This table gives calculated minimum direct gaps for 8 crystals that contain tantalum. The method is vdW-DF-cx, and the calculations were done in SIESTA. Relaxation of the structures was done earlier, using PBEsol. The mean atomic mass is taken from the formula of each crystal. It is not a result of the calculations.

| crystal | minimum direct gap (eV) | mean atomic mass (u) |
|---|---|---|
| Li2TaNbO6 (R3) | 3.457 | 38 |
| TaPO5 (P4/nmm) | 4.088 | 42 |
| MgTaNbO6 (P-42_1m) | 2.378 | 44 |
| TaVO5 (P2_1/m) | 1.703 | 45 |
| LiTaO3 (R3c) | 3.688 | 47 |
| Sr2ScTaO6 (C2/c) | 3.437 | 50 |
| LiLa2TaO6 (P2_1/c) | 3.985 | 56 |
| Ta2O5 (Pmmn) | 2.679 | 63 |

At one end of the minimum direct gap column stands TaPO5 with 4.088 eV. At the other end stands TaVO5 with 1.703 eV. The mean atomic mass does not follow the minimum direct gap in any consistent way here. The minimum direct gap of Li2TaNbO6 is 3.457 eV, close to the 3.437 eV of Sr2ScTaO6. The mean atomic mass, however, is 38 u for Li2TaNbO6 and 50 u for Sr2ScTaO6. Crystals that contain lithium, 3 in all, average 3.710 eV in minimum direct gap, against 2.857 eV for the rest.